For 16 point defects in crystals that contain oxygen we calculated the change in volume per atom and distance to the site's neighbours with SevenNet-0+D3(BJ), using SevenNet 0.13.0. The results are collected in the table below.

| crystal | crystal structure | defect | change in volume (%) | mean distance to neighbours (Å) |
|---|---|---|---|---|
| K3SbO4 | P2/c | Na-doped, cell of 32 atoms | -2.2 | 2.57 |
| Mg2Zn3O5 | C2/m | Cl-doped, cell of 30 atoms | 5.1 | 2.38 |
| Zr3HfO8 | Pmm2 | Y-doped, cell of 48 atoms | 0.5 | 2.27 |
| NaLiNb2O6 | R3 | F-doped, cell of 40 atoms | 0.3 | 2.24 |
| BaTiO3 | Amm2 | 25% Cd | 6.2 | 2.23 |
| CdSbO3 | R3 | In-doped, cell of 40 atoms | -1.0 | 2.18 |
| AlAgO2 | R-3m | Pb-doped, cell of 28 atoms | 6.5 | 2.18 |
| Sc2AlInO6 | R3 | W-doped, cell of 40 atoms | -0.6 | 2.17 |
| HfSn3O8 | C2/m | N-doped, cell of 24 atoms | 1.1 | 2.13 |
| LiTaO3 | R3c | Hf-doped, cell of 40 atoms | 0.6 | 2.07 |
| BaZrO3 | cubic perovskite | 14.3% Nb | -1.0 | 2.04 |
| K2TaNbO6 | R3m | Ti-doped, cell of 40 atoms | -0.6 | 2.03 |
| NaLaTi2O6 | I-42m | 25% Nb | 2.8 | 2.01 |
| MgZn2CdO4 | R3m | 6.25% N, +0.75% biaxial strain in the (0001) plane | -0.2 | 1.98 |
| ScNbSi2O8 | I-4m2 | In-doped, cell of 36 atoms | 4.9 | 1.97 |
| Sc2Si2O7 | C2/m | Al-doped, cell of 33 atoms | 1.7 | 1.76 |

Values of the distance to the site's neighbours range from 1.76 Å for Al-doped Sc2Si2O7 to 2.57 Å for Na-doped K3SbO4. The data show no consistent trend linking the distance to the site's neighbours to the change in volume per atom. Crystals that contain scandium, of which there are 3, show a mean distance to the site's neighbours of 1.97 Å, against 2.18 Å for the rest of the table.